We calculated the electron affinity and minimum direct gap of 10 films with (11-20) faces. The method was PBE+D3(BJ). The calculations ran in CP2K. Structure relaxation was done separately, with PBEsol.

```
crystal           crystal structure             film  electron affinity (eV)  minimum direct gap (eV)
SiC(11-20)                 wurtzite  9.2 Å, H-capped                   2.178                     2.91
LaZnAgAs2(11-20)               P3m1            6.4 Å                   3.449                     0.51
HgZnTe2(11-20)                  R3m            8.9 Å                   3.870                     1.14
GaCuO2(11-20)              P6_3/mmc            7.4 Å                   4.075                     0.57
Cd2HgSeS2(11-20)               P3m1            6.3 Å                   4.204                     1.42
Si2GeC(11-20)                   R3m            3.4 Å                   4.228                     0.70
GaIn2As3(11-20)                P3m1            6.3 Å                   4.435                     0.76
SiC3(11-20)                     R3m            5.6 Å                   4.490                     0.50
Zn3CdO4(11-20)                 P3m1            4.9 Å                   4.521                     1.38
In2PN(11-20)                   P3m1            7.6 Å                   4.555                     0.71
```

Compare the minimum direct gap with the electron affinity. No clear pattern appears. The largest electron affinity in the table belongs to In2PN(11-20), at 4.555 eV. The smallest belongs to SiC(11-20), at 2.178 eV.